### Films that contain cadmium and their calculated minimum direct gap and electron affinity

The table below lists the minimum direct gap and electron affinity of 6 films that contain cadmium, calculated with PBEsol+D3(BJ) in VASP 6.6.1. Prior to these calculations, the geometries were relaxed with PBE.

| crystal | crystal structure | film | minimum direct gap (eV) | electron affinity (eV) |
|---|---|---|---|---|
| ZnCdTe2(11-20) | R3m | 6.8 Å | 1.52 | 3.800 |
| Cd2SeS(11-20) | P3m1 | 4.3 Å | 2.23 | 3.829 |
| CdTe(10-10) | wurtzite | 8.1 Å | 1.32 | 4.065 |
| CdZnS2(11-20) | R3m | 8.0 Å | 1.89 | 4.183 |
| CdSnP2(11-20) | R3m | 8.5 Å | 0.54 | 4.612 |
| ZnCdO2(11-20) | P3m1 | 6.9 Å | 0.90 | 4.977 |

The largest minimum direct gap in the table is that of Cd2SeS(11-20), at 2.23 eV, whereas CdSnP2(11-20), at 0.54 eV, has the smallest. Crystals with a larger minimum direct gap tend to have a smaller electron affinity. Not all crystals follow this pattern. The minimum direct gap is larger for Cd2SeS(11-20) (2.23 eV) than for ZnCdTe2(11-20) (1.52 eV), whereas the electron affinity of Cd2SeS(11-20) (3.829 eV) is larger than that of ZnCdTe2(11-20) (3.800 eV).